**Crystals that contain cobalt: density and mean nearest-neighbour distance**

For this comparison I took 11 crystals that contain cobalt and calculated their density and mean nearest-neighbour distance with CHGNet 0.3.0, using the chgnet package. No calculation lies behind the mean atomic mass. The formula fixes it.

```
crystal            density (g/cm³)  mean nearest-neighbour distance (Å)  mean atomic mass (u)
Sc3CoC4 (Immm)                 4.5                               1.8674                 30.23
Li8CoO6 (P6_3cm)               2.4                               1.9186                 14.03
InCoF4 (P-43m)                 3.9                               1.9861                 41.62
Li4FeCo3O8 (R-3m)              4.8                               1.9962                 24.27
CoSnO3 (R-3)                   6.4                               2.0557                 45.13
ZrTiCo2Si4 (Pm)                5.6                               2.4043                 46.16
CoCu (WC type)                 8.9                               2.5095                 61.24
Al3CoCuRu (Amm2)               6.6                               2.5145                 50.75
CoRh (R-3m)                   10.6                               2.5932                 80.92
AlCoRuSn (P4mm)                8.8                               2.5971                 76.42
HfCo (CsCl type)              12.5                               2.7372                118.71
```

HfCo has the largest mean nearest-neighbour distance here (2.7372 Å), while Sc3CoC4 sits at the other end with 1.8674 Å. Crystals with a higher mean atomic mass mostly turn out to have a larger mean nearest-neighbour distance as well. The rule does not hold for Sc3CoC4 compared with Li8CoO6. Its mean atomic mass is higher (30.23 u versus 14.03 u), but its mean nearest-neighbour distance is smaller (1.8674 Å versus 1.9186 Å).